**Crystals that contain boron: band gaps**

We have now calculated the band gaps for 8 crystals that contain boron, using HSE06 in VASP, and the results are collected in the table. All geometries come from an earlier relaxation with PBEsol. The mean atomic mass needs no calculation, since the formula fixes it.

| crystal | structure | mean atomic mass (u) | band gap (eV) |
|---|---|---|---|
| InBAsP | Pmm2 | 57.88 | 0.00 |
| AlInB4As2P4 | P-4m2 | 38.23 | 0.88 |
| Al2BP3 | I-4m2 | 26.28 | 1.58 |
| LaCo3B4O12 | R32 | 27.55 | 3.88 |
| Sc3PbB | Pm-3m | 70.58 | 0.00 |
| B3SbAs2 | P3m1 | 50.67 | 1.33 |
| Ga3BAs2N2 | Pm | 49.73 | 0.00 |
| ScAl2BN4 | Pm | 20.72 | 3.52 |

Where the mean atomic mass is higher, the band gap is usually smaller. Compare LaCo3B4O12 with Al2BP3. The mean atomic mass is higher for LaCo3B4O12 (27.55 u against 26.28 u), but the band gap of LaCo3B4O12 is larger (3.88 eV against 1.58 eV). If we take only the 4 crystals that contain arsenic, their mean band gap is 0.55 eV, while the rest of the table averages 2.25 eV.